## Computed volume per atom, transverse speed of sound and Poisson's ratio of crystals that contain tungsten

The following table gives the volume per atom, transverse speed of sound and Poisson's ratio of 8 crystals that contain tungsten. The values are results of SevenNet-0 calculations carried out in SevenNet.

\begin{tabular}{lrrr}
\hline
crystal & volume per atom (Å³) & transverse speed of sound (km/s) & Poisson's ratio \\
\hline
Rh2W (Cmcm) & 14.6 & 1.97 & 0.41 \\
HfW2MoN2 (P4mm) & 12.6 & 2.36 & 0.36 \\
W2Si3Ge (Amm2) & 14.1 & 2.36 & 0.36 \\
ZrWN2 (P-3m1) & 11.0 & 2.83 & 0.39 \\
ZrHfCr2W2 (Imm2) & 16.9 & 1.87 & 0.40 \\
Ni2W3 (P4/mmm) & 14.0 & 1.60 & 0.43 \\
Ni2W (Cmcm) & 12.4 & 2.10 & 0.39 \\
ThWB4 (Cmmm) & 11.4 & 2.55 & 0.33 \\
\hline
\end{tabular}

The Poisson's ratio ranges from 0.33 for ThWB4 to 0.43 for Ni2W3. Sorting the table by Poisson's ratio shows the transverse speed of sound decreasing for the most part. The tendency fails for ZrWN2 relative to HfW2MoN2: the Poisson's ratio is higher for ZrWN2 (0.39, as against 0.36), whereas the transverse speed of sound is higher (2.83 km/s, as against 2.36 km/s).